Listed below are 11 crystals that contain bromine with their band gap and volume per atom, all calculated with LDA in the unnamed code. Usually, LDA gives band gaps smaller than those measured.

| crystal | structure | band gap (eV) | volume per atom (Å³) |
|---|---|---|---|
| CsSnBr3 | cubic perovskite | 0.00 | 36.4 |
| LiBr | rock salt | 5.15 | 18.7 |
| Cs2AgBiBr6 | Fm-3m | 0.94 | 33.2 |
| CsGeBr3 | cubic perovskite | 0.99 | 31.1 |
| TlBr | CsCl type | 1.37 | 28.3 |
| RbBr | CsCl type | 4.11 | 31.2 |
| AgBr | rock salt | 0.38 | 21.8 |
| RbAuBr3 | cubic perovskite | 0.00 | 28.7 |
| KBr | rock salt | 4.32 | 32.4 |
| CrBrO | Pmmn | 0.00 | 15.1 |
| KBr | CsCl type | 4.03 | 28.1 |

In this set, knowing the band gap of a crystal says little about its volume per atom. Mean band gap: 0.64 eV for the 3 crystals that contain caesium, 2.42 eV for the others.